The table below has 7 crystals of four elements in it. The columns are band gap, density and volume per atom. None of it is measured. It all comes from rVV10 runs in Quantum ESPRESSO 7.5.

| crystal | structure | band gap (eV) | density (g/cm³) | volume per atom (Å³) |
|---|---|---|---|---|
| CaCdC2O6 | R-3 | 3.3 | 3.735 | 12.11 |
| BaCaTi2O6 | P4/mmm | 1.8 | 4.931 | 12.43 |
| Ca2GeSnF8 | P4mm | 3.7 | 4.108 | 14.27 |
| Al6As3P2N | P31m | 0.6 | 3.172 | 20.18 |
| ScGaGe2Te5 | P3m1 | 0.0 | 5.616 | 29.50 |
| ScPbPI2 | P-6m2 | 0.6 | 4.596 | 38.80 |
| LaPbPI2 | P-6m2 | 0.0 | 4.630 | 45.25 |

Now compare the band gap with the volume per atom. A larger band gap mostly comes with a smaller volume per atom. But look at Ca2GeSnF8 and CaCdC2O6. Ca2GeSnF8 has the larger band gap, 3.7 eV against 3.3 eV. Yet its volume per atom is larger: 14.27 Å³ against 12.11 Å³. Average the band gap over the 3 crystals that contain calcium. You get 2.9 eV. Over the rest, 0.3 eV.